Computed density and lattice parameter a for a set of crystals of space group I-42d that contain tellurium

Using MACE, we computed the density and lattice parameter a of 12 crystals of space group I-42d that contain tellurium at the MACE-MPA-0 level. The results are listed in the table. The mean atomic mass is determined by the composition and is therefore not an outcome of the calculations.

| crystal | density (g/cm³) | mean atomic mass (u) | a (Å) |
|---|---|---|---|
| Mg2TeSe | 3.49 | 63.8 | 6.2586 |
| LiAlTe2 | 3.94 | 72.3 | 6.4094 |
| Al2TeC | 4.28 | 48.4 | 5.4878 |
| MgCdTe2 | 4.56 | 98.0 | 6.5915 |
| LiInTe2 | 4.68 | 94.2 | 6.4808 |
| MnCdTe2 | 5.03 | 105.6 | 6.5298 |
| ZnCdTe2 | 5.43 | 108.2 | 6.4498 |
| B2TeC | 5.63 | 40.3 | 4.7148 |
| AgInTe2 | 5.65 | 119.5 | 6.6033 |
| GaAgTe2 | 5.65 | 108.2 | 6.4553 |
| GaCuTe2 | 5.69 | 97.1 | 6.1041 |
| Lu2GeTe | 6.43 | 137.5 | 6.5882 |

A higher mean atomic mass is, for most of the crystals, accompanied by a larger lattice parameter a. This trend is not without exceptions. ZnCdTe2 has a higher mean atomic mass than MgCdTe2 (108.2 u against 98.0 u), yet its lattice parameter a is smaller (6.4498 Å against 6.5915 Å). A similar inversion also appears for GaCuTe2 relative to LiAlTe2: its mean atomic mass is higher (97.1 u against 72.3 u), while its lattice parameter a of 6.1041 Å is smaller than the value of 6.4094 Å obtained for LiAlTe2. The lattice parameter a ranges from 4.7148 Å for B2TeC to 6.6033 Å for AgInTe2.